Calculations with MACE-MPA-0, carried out in MACE 0.3.16, yielded the density and volume per atom of the 8 crystals of four elements shown in the table. The column of mean atomic mass is taken from the formulae and does not depend on the calculations.

```
crystal     structure  mean atomic mass (u)  density (g/cm³)  volume per atom (Å³)
La2FeRuSi2      P-4m2                 81.82             6.52                  20.9
CuAgPdSn        F-43m                 99.14             9.79                  16.8
TaNbPtRu5        Pmm2                121.79            13.35                  15.2
Ba2ScSbO6       Fm-3m                 53.74             6.23                  14.3
MgCuSn2H6        Amm2                 33.13             3.91                  14.1
CaHfMoO6         P312                 45.61             5.48                  13.8
LuScAl2O6      P4/mmm                 36.99             6.33                   9.7
Fe4Ni3PdB8         Cm                 37.02             7.46                   8.2
```

- A general tendency is observed for the volume per atom and the mean atomic mass to rise together.
- An exception is formed by La2FeRuSi2 and TaNbPtRu5: La2FeRuSi2 has the larger volume per atom (20.9 Å³ against 15.2 Å³), yet its mean atomic mass is lower (81.82 u against 121.79 u).
- With 20.9 Å³, the volume per atom of La2FeRuSi2 is the largest in the table. That of Fe4Ni3PdB8, 8.2 Å³, is the smallest.